# Mean nearest-neighbour distance and density of crystals of space group Amm2 that contain phosphorus

I run SevenNet-l3i5 calculations in SevenNet 0.13.0 for 16 crystals of space group Amm2 that contain phosphorus, and the table shows the resulting mean nearest-neighbour distance and density. I include the mean atomic mass for comparison, but it comes straight from the formula, not from the calculations.

| crystal | mean nearest-neighbour distance (Å) | density (g/cm³) | mean atomic mass (u) |
|---|---|---|---|
| Au2PbSbP | 2.5385 | 9.450 | 150.77 |
| In4Sb3P | 2.7377 | 5.221 | 106.94 |
| TaWMoP3 | 2.4709 | 10.127 | 92.28 |
| In4As3P | 2.6346 | 5.141 | 89.38 |
| In4SbP3 | 2.6196 | 4.835 | 84.25 |
| GaIn3As3P | 2.5457 | 5.080 | 83.74 |
| In4AsP3 | 2.5905 | 4.787 | 78.39 |
| TaNb2P3 | 2.5456 | 7.932 | 76.61 |
| Ga4As3P | 2.4329 | 4.842 | 66.83 |
| AlGa3P4 | 2.3767 | 3.591 | 45.01 |
| B4BiP3 | 2.0284 | 5.243 | 43.14 |
| Al4SbP3 | 2.4192 | 2.929 | 40.33 |
| Li4Fe3MoP4 | 2.3767 | 4.050 | 34.60 |
| Al4AsP3 | 2.3898 | 2.676 | 34.47 |
| B4SbP3 | 2.0112 | 4.068 | 32.24 |
| B4AsP3 | 1.9794 | 3.556 | 26.39 |

B4AsP3 has the smallest mean nearest-neighbour distance, 1.9794 Å, and In4Sb3P the largest, 2.7377 Å. I see a tendency for the mean nearest-neighbour distance to be larger in crystals whose mean atomic mass is higher.

Compare Au2PbSbP with In4SbP3. The mean atomic mass is 150.77 u for Au2PbSbP and 84.25 u for In4SbP3. The mean nearest-neighbour distance is 2.5385 Å and 2.6196 Å. So Au2PbSbP has the higher mean atomic mass and yet the smaller mean nearest-neighbour distance. With one element going down a group (B4AsP3 1.9794 Å, B4SbP3 2.0112 Å, B4BiP3 2.0284 Å), the mean nearest-neighbour distance rises step by step.